This page collects the volume per atom and density of 15 crystals that contain zirconium, as calculated with PET-OMAD-S+D3(BJ) in UPET 0.3.1.

```
crystal            structure  volume per atom (Å³)  density (g/cm³)
ZrSi2GeO8                 Pm                  9.29             5.18
Zr3HfO8               P4/mmm                 10.59             7.58
ZrHf2TiO8                 Pm                 10.83             7.97
MgZrN2                  R-3m                 11.01             5.41
ZrGe2N4                  R3m                 11.09             6.26
Sr2ZrTiO6               Amm2                 12.83             5.31
ZrSiC2                P6_3mc                 12.94             4.60
Sr2ZrHfO6              Fm-3m                 13.67             6.57
PbZrO3                  Amm2                 14.13             8.14
BaZrO3      cubic perovskite                 14.36             6.39
Ba2ZrPbO6             P4/mmm                 14.88             7.47
ZrMoTeO8                P3m1                 16.55             4.04
ZrHfSi2Se2              Imma                 17.11             7.82
ZrS2                P4_2/nmc                 19.41             4.43
ZrHfPb2S6             Pmc2_1                 21.35             6.82
```

Knowing the density of a crystal in this table tells one little about its volume per atom. To get the density, divide the mean atomic mass (in u) by the volume per atom (in Å³) and multiply by 1.6605 to convert to g/cm³. Some of these crystals exist only on paper, and calculations like these do not show which of them can be made.